## Calculated mean nearest-neighbour distance and surface energy for films with (11-20) faces

I calculated the mean nearest-neighbour distance and surface energy of 10 films with (11-20) faces with MACE-MPA-0 in MACE 0.3.16, and the results are in the table below.

| crystal | crystal structure | film | mean nearest-neighbour distance (Å) | surface energy (J/m²) |
|---|---|---|---|---|
| Na3Li3Sb2(11-20) | P3m1 | 10.1 Å | 2.89 | 0.328 |
| MgTe(11-20) | wurtzite | 16.0 Å | 2.78 | 0.294 |
| CaZn2Sb2(11-20) | P-3m1 | 6.7 Å | 2.77 | 0.494 |
| Ti(11-20) | P6/mmm | 4.5 Å | 2.61 | 1.696 |
| Al2Ni(11-20) | P-3m1 | 11.1 Å | 2.42 | 1.275 |
| FeCo2Ni4(11-20) | R-3m | 4.9 Å | 2.41 | 2.479 |
| AlNiCu(11-20) | P3m1 | 6.6 Å | 2.40 | 1.469 |
| Ni2Ge(11-20) | P6_3/mmc | 7.9 Å | 2.39 | 1.320 |
| MgMoN2(11-20) | P6_3/mmc | 4.3 Å | 1.99 | 1.987 |
| BeO(11-20) | wurtzite | 5.4 Å | 1.57 | 1.487 |

The surface energy and the mean nearest-neighbour distance mostly move in opposite directions here: when the surface energy is higher, the mean nearest-neighbour distance tends to be smaller. Compare Ti(11-20) and Ni2Ge(11-20): the surface energy is higher for Ti(11-20) (1.696 J/m², against 1.320 J/m²), but the mean nearest-neighbour distance is larger (2.61 Å, against 2.39 Å). Of all the crystals here, FeCo2Ni4(11-20) has the highest surface energy (2.479 J/m²), while MgTe(11-20) has the lowest (0.294 J/m²).